For 12 crystals of space group R3m, the table gives elastic constant C12, elastic constant C13 and elastic constant C11 as calculated with PET-OMAD-S in UPET 0.3.1.

| crystal | C12 (GPa) | C13 (GPa) | C11 (GPa) |
|---|---|---|---|
| TiTa2NbC4 | 159 | 199.0 | 474.10 |
| Hf2Ti2CN3 | 137 | 160.5 | 461.94 |
| Ta4B3 | 133 | 155.3 | 369.92 |
| V2Ru3Ge2 | 160 | 146.4 | 354.90 |
| NbSnC2 | 117 | 102.9 | 252.13 |
| In3AgAu2 | 68 | 64.4 | 89.32 |
| Al2In3Sb3As2 | 33 | 31.3 | 78.57 |
| Cd2PCl | 45 | 13.5 | 77.94 |
| GaHgSbTe | 27 | 29.1 | 67.95 |
| ZnCd3HgTe5 | 31 | 28.1 | 63.68 |
| Mg2BeCd2Te5 | 30 | 27.2 | 58.54 |
| NaBS2 | 96 | 23.7 | 23.08 |

The highest elastic constant C12 in the table belongs to V2Ru3Ge2, 160 GPa, the lowest to GaHgSbTe, 27 GPa. Crystals with a higher elastic constant C11 mostly have a higher elastic constant C12 as well. Exceptions exist. For Al2In3Sb3As2, the elastic constant C11 is 78.57 GPa and the elastic constant C12 33 GPa, for NaBS2 they are 23.08 GPa and 96 GPa, so the elastic constant C11 of Al2In3Sb3As2 is higher while its elastic constant C12 is lower. Hf2Ti2CN3 and V2Ru3Ge2 also run against the tendency, since the elastic constant C11 is higher for Hf2Ti2CN3 (461.94 GPa against 354.90 GPa) but the elastic constant C12 of Hf2Ti2CN3 (137 GPa) is lower than that of V2Ru3Ge2 (160 GPa). The mean elastic constant C12 is 29 GPa among the 3 crystals that contain tellurium and 105 GPa among the rest.